For 7 point defects in crystals that contain iodine, density of states near the Fermi level, distance to the site's neighbours and change in volume per atom were computed at the PBEsol level with VASP 6.6.1, as listed below.

| crystal | crystal structure | defect | DOS within 0.4 eV of the Fermi level (states/eV per atom) | mean distance to neighbours (Å) | change in volume (%) |
|---|---|---|---|---|---|
| Y3Si2I | P-3m1 | P-doped, cell of 24 atoms | 0.296 | 2.8159 | −0.625 |
| Hg2AsI | R3m | 14.3% Se | 0.151 | 2.7020 | 0.722 |
| Cr5P4I4 | P3m1 | Te-doped, cell of 26 atoms | 0.386 | 2.6775 | −1.088 |
| MgCuPI | Pmm2 | 25% Te | 0.350 | 2.6712 | 4.211 |
| NaScI2N2 | P4/mbm | 12.5% S | 0.427 | 2.5818 | −3.968 |
| AgAsPI | Pmm2 | Si-doped, cell of 32 atoms | 0.343 | 2.3128 | −0.368 |
| Nb3C2I | P-3m1 | 8.33% W | 0.498 | 2.0884 | −0.514 |

Crystals with a larger distance to the site's neighbours mostly have a lower density of states near the Fermi level. Te-doped Cr5P4I4 and Si-doped AgAsPI go against this: Te-doped Cr5P4I4 has the larger distance to the site's neighbours (2.6775 Å against 2.3128 Å), yet its density of states near the Fermi level is higher, 0.386 states/eV per atom against 0.343 states/eV per atom. With distances to the site's neighbours of 2.7020 Å and 2.6775 Å, Hg2AsI with 14.3% Se and Te-doped Cr5P4I4 are almost equal in distance to the site's neighbours, while their densities of states near the Fermi level of 0.151 states/eV per atom and 0.386 states/eV per atom differ clearly.